This table holds volume per atom and shear modulus for 8 crystals of space group P4/mmm that contain nitrogen, each obtained from r2SCAN calculations run in the unnamed code.

| crystal | volume per atom (Å³) | shear modulus (GPa) |
|---|---|---|
| Zr2CN | 12.6 | 185 |
| Zr3HfN4 | 11.9 | 160 |
| Y2Sc5AlN8 | 11.9 | 148 |
| Y2Sc5GaN8 | 12.1 | 140 |
| Y2Sc5InN8 | 12.4 | 138 |
| Lu5Y2GaN8 | 13.3 | 137 |
| YInN2 | 13.8 | 111 |
| Li5MoAs2N | 13.5 | 52 |

The volume per atom and the shear modulus tend to move in opposite directions across the table. Compare Zr2CN with Y2Sc5AlN8: volume per atom 12.6 Å³ and 11.9 Å³, shear modulus 185 GPa and 148 GPa. Here the larger volume per atom comes with the higher shear modulus. Down one group, with only one element changed, the shear modulus falls at each step: Y2Sc5AlN8 148 GPa, Y2Sc5GaN8 140 GPa, Y2Sc5InN8 138 GPa. Of all entries, Zr2CN reaches the highest shear modulus (185 GPa), while Li5MoAs2N has the lowest (52 GPa).